### Minimum optical phonon frequency and lattice parameter a for crystals of the Cu3Au type

The table below lists the minimum optical phonon frequency and lattice parameter a of 15 crystals of the Cu3Au type, calculated at the PBEsol level with VASP.

| crystal | min. optical phonon at Γ (cm⁻¹) | a (Å) |
|---|---|---|
| LiFe3 | 238 | 3.4870 |
| Fe3Ni | 222 | 3.4834 |
| FeCo3 | 202 | 3.4840 |
| TiRh3 | 172 | 3.7988 |
| TaZn3 | 136 | 3.8702 |
| IrRu3 | 124 | 3.7823 |
| AuPt3 | 116 | 3.9552 |
| ZnPt3 | 112 | 3.8745 |
| ZnGa3 | 77 | 4.0597 |
| TaAg3 | 73 | 4.0932 |
| InCd3 | 61 | 4.4476 |
| NaTl3 | 44 | 4.7651 |
| LaHg3 | 43 | 4.6744 |
| NaHg3 | 42 | 4.5309 |
| AuHg3 | 37 | 4.3543 |

Broadly, minimum optical phonon frequency and lattice parameter a move in opposite directions: where the minimum optical phonon frequency is higher, the lattice parameter a is usually smaller. Compare NaTl3 with AuHg3: minimum optical phonon frequency 44 cm⁻¹ against 37 cm⁻¹, lattice parameter a 4.7651 Å against 4.3543 Å. Here the higher minimum optical phonon frequency comes with a larger lattice parameter a, contrary to the tendency. Averaged over the 3 crystals that contain iron, the minimum optical phonon frequency is 221 cm⁻¹. For the others the mean is 86 cm⁻¹. The highest minimum optical phonon frequency belongs to LiFe3 (238 cm⁻¹) and the lowest to AuHg3 (37 cm⁻¹).